Density of states near the Fermi level, net spin moment per atom and work function for films with (110) faces that contain aluminium

The data cover 7 films with (110) faces that contain aluminium. Their density of states near the Fermi level, net spin moment per atom and work function were computed in CP2K 2026.2 at the LDA level. These calculations start from structures relaxed with PBEsol.

| crystal | crystal structure | film | DOS within 0.2 eV of the Fermi level (states/eV per atom) | net moment per atom (μB) | work function (eV) |
|---|---|---|---|---|---|
| MnAlCo2(110) | Heusler | 4.0 Å | 1.4 | 1.1 | 4.7 |
| Mn2ZnAl(110) | P4/mmm | 3.8 Å | 1.0 | 1.7 | 4.4 |
| AlFe2Co(110) | – | 8 Å, Al at the surface | 0.9 | 1.6 | 4.6 |
| MnAl(110) | P4/mmm | 7.7 Å | 0.9 | 1.3 | 4.7 |
| Mn5Al3Co10Sn2(110) | – | 10 Å, Sn at the surface | 0.9 | 1.0 | 4.7 |
| MnAlCdCu(110) | P4mm | 6.0 Å | 0.7 | 0.9 | 4.5 |
| MnAl2Cu(110) | P4/mmm | 5.9 Å | 0.5 | 0.7 | 4.7 |

The net spin moment per atom and the density of states near the Fermi level tend to rise together. Where the net spin moment per atom is larger, the density of states near the Fermi level is mostly higher too. Against the trend, the density of states near the Fermi level of AlFe2Co(110) is lower than that of MnAlCo2(110), at 0.9 states/eV per atom against 1.4 states/eV per atom. This holds although the net spin moment per atom of AlFe2Co(110) is larger, at 1.6 μB against 1.1 μB. The largest value of the density of states near the Fermi level is 1.4 states/eV per atom, for MnAlCo2(110). The smallest is 0.5 states/eV per atom, for MnAl2Cu(110).